### Calculated Young's modulus and formation energy of crystals that contain nitrogen

In the table that follows, 9 crystals that contain nitrogen are listed together with their Young's modulus and formation energy, as calculated with PET-OMAD-S in UPET 0.3.1.

```
crystal     structure  Young's modulus (GPa)  formation energy (eV/atom)
ScTi3N4         Pm-3m                    434                      −1.985
ZrHfTi2N4        Cmmm                    382                      −1.911
HfNbN2          P-6m2                    353                      −1.612
Sc4Al3GaN8         Pm                    367                      −1.501
Hf2TiC2N        P-3m1                    427                      −1.344
Mg3ZnW4N8        C2/m                    419                      −0.926
CaZn2SbN         Pmmm                    107                      −0.305
In3AsPN          P3m1                     73                       0.035
GaInAs2N4        P3m1                     44                       0.358
```

Among the crystals listed, GaInAs2N4 has the highest formation energy, at 0.358 eV/atom, whereas the lowest formation energy, −1.985 eV/atom, belongs to ScTi3N4. Crystals with a higher Young's modulus tend to have a lower formation energy.

Comparison of Mg3ZnW4N8 with HfNbN2 shows a departure from this pattern. The Young's modulus of Mg3ZnW4N8 is higher (419 GPa compared with 353 GPa), whereas its formation energy is higher (−0.926 eV/atom compared with −1.612 eV/atom). Of the crystals listed, 3 contain titanium. Their mean formation energy is −1.747 eV/atom, against −0.658 eV/atom for the others.